We calculate maximum atomic spin moment, maximum gap near the Fermi level and substitution energy for 9 point defects in crystals that contain lanthanum with PBEsol, using VASP, and list them below.

| crystal | crystal structure | defect | max. spin moment of an atom (μB) | max. gap near the Fermi level (eV) | substitution energy (eV) |
|---|---|---|---|---|---|
| LaYO3 | P3m1 | Pb-doped, cell of 30 atoms | 0.208 | 2.9 | 7.011 |
| Ba2LaNbO6 | C2/m | P-doped, cell of 40 atoms | 0.298 | 1.4 | 6.656 |
| SrLaGaO4 | I4mm | Pb-doped, cell of 35 atoms | 0.229 | 1.6 | 4.947 |
| LaYNb2O8 | C2 | Mo-doped, cell of 24 atoms | 0.734 | 2.6 | 3.256 |
| KLaF4 | Pmn2_1 | Ca-doped, cell of 24 atoms | 0.212 | 6.9 | 0.814 |
| La2O3 | P-3m1 | Ce-doped, cell of 30 atoms | 0.850 | 3.5 | 0.630 |
| LaCrO3 | R-3c | Ga-doped, cell of 40 atoms | 2.578 | 1.3 | 0.536 |
| LaSc2RuO6 | R3 | Ge-doped, cell of 40 atoms | 0.532 | 1.4 | -2.418 |
| La2AlFeO6 | R-3 | Mg-doped, cell of 40 atoms | 1.149 | 0.3 | -3.580 |

The maximum atomic spin moment is largest for Ga-doped LaCrO3, at 2.578 μB, and smallest for Pb-doped LaYO3, at 0.208 μB. A larger maximum atomic spin moment mostly comes with a lower substitution energy. Compare P-doped Ba2LaNbO6 with Ca-doped KLaF4: the maximum atomic spin moment of P-doped Ba2LaNbO6 is larger at 0.298 μB (against 0.212 μB), but its substitution energy of 6.656 eV is higher than the 0.814 eV of Ca-doped KLaF4. Compare Pb-doped LaYO3 and Ca-doped KLaF4. Their maximum atomic spin moments nearly match at 0.208 μB and 0.212 μB, while their substitution energies stand clearly apart at 7.011 eV and 0.814 eV.

All defects here carry no charge, and their energies assume exchange of atoms with the pure elements.